This table contains calculated longitudinal speed of sound and volume per atom for 7 crystals that contain barium. Method: PBE+D3. Program: CP2K.

```
crystal     structure  longitudinal speed of sound (km/s)  volume per atom (Å³)
Ba2O3          I4_1md                               4.060                  19.6
BaSb2          P6/mmm                               2.821                  36.1
BaLi2          P6/mmm                               2.848                  37.8
BaSeS              Cc                               3.413                  31.3
Ba2S3          I4_1md                               3.594                  29.5
BaLi4Se2I2     P4/mmm                               3.196                  29.5
BaHg        CsCl type                               2.401                  35.6
```

The largest volume per atom in the table belongs to BaLi2 (37.8 Å³), the smallest volume per atom to Ba2O3 (19.6 Å³). Where the longitudinal speed of sound is higher, the volume per atom is mostly smaller. The tendency does not hold in every case. Compare BaLi2 and BaHg: the former has the higher longitudinal speed of sound (2.848 km/s against 2.401 km/s), but its volume per atom is larger (37.8 Å³ against 35.6 Å³).